### Work function, surface energy and density of states near the Fermi level computed for films that contain platinum

The table below lists the work function, surface energy and density of states near the Fermi level of 17 films that contain platinum, all calculated with PBEsol in Quantum ESPRESSO.

| crystal | crystal structure | film | work function (eV) | surface energy (J/m²) | DOS within 0.2 eV of the Fermi level (states/eV per atom) |
|---|---|---|---|---|---|
| PtIr(010) | Pmmn | 9.6 Å | 5.71 | 2.9 | 1.522 |
| Pt3TeSe4S(010) | Cm | 5.7 Å | 5.37 | 1.0 | 0.452 |
| TiPt3(111) | Cu3Au type | 6.8 Å | 5.28 | 2.1 | 0.656 |
| CoNi2Pt2(010) | Imm2 | 5.4 Å | 5.23 | 2.4 | 1.347 |
| Cu3Pt2(10-11) | R-3m | 6.9 Å | 5.17 | 2.1 | 0.862 |
| Ni2Pt(10-11) | P-3m1 | 10.7 Å | 5.16 | 2.4 | 1.622 |
| VNiPt(001) | C2/c | 6.4 Å | 5.14 | 2.3 | 0.926 |
| Fe3Pt(111) | Cu3Au type | 6.4 Å | 5.02 | 2.3 | 1.268 |
| ZnPt(001) | P2_13 | 7.3 Å | 5.00 | 1.5 | 0.373 |
| Ni2Pt2SiGe(11-20) | P3m1 | 5.9 Å | 4.93 | 1.8 | 0.684 |
| VPt2(010) | Immm | 7.6 Å | 4.87 | 3.1 | 1.123 |
| PdPtSi2(010) | Pmc2_1 | 18.0 Å | 4.84 | 2.2 | 0.423 |
| Pt2SiGe(100) | Pmn2_1 | 5.4 Å | 4.84 | 1.5 | 0.437 |
| FeCoPt(100) | Imm2 | 3.9 Å | 4.80 | 2.5 | 1.226 |
| PtSi(001) | Pnma | 14.8 Å | 4.79 | 1.7 | 0.353 |
| Pd5PtGe3(010) | Amm2 | 11.5 Å | 4.76 | 1.6 | 0.297 |
| Al2Pt(110) | antifluorite | 8.3 Å | 4.54 | 1.5 | 0.434 |

Across the table, the density of states near the Fermi level ranges from 0.297 states/eV per atom for Pd5PtGe3(010) to 1.622 states/eV per atom for Ni2Pt(10-11). The surface energy and the density of states near the Fermi level broadly rise together: a higher surface energy usually comes with a higher density of states near the Fermi level. PtSi(001) and Pt3TeSe4S(010) go against this tendency: with a surface energy of 1.7 J/m², PtSi(001) exceeds Pt3TeSe4S(010) (1.0 J/m²) in this respect, yet its density of states near the Fermi level, 0.353 states/eV per atom, is lower than that of Pt3TeSe4S(010), 0.452 states/eV per atom. Taken as a group, the 4 crystals that contain silicon average 0.474 states/eV per atom in density of states near the Fermi level, against 0.931 states/eV per atom for all other entries.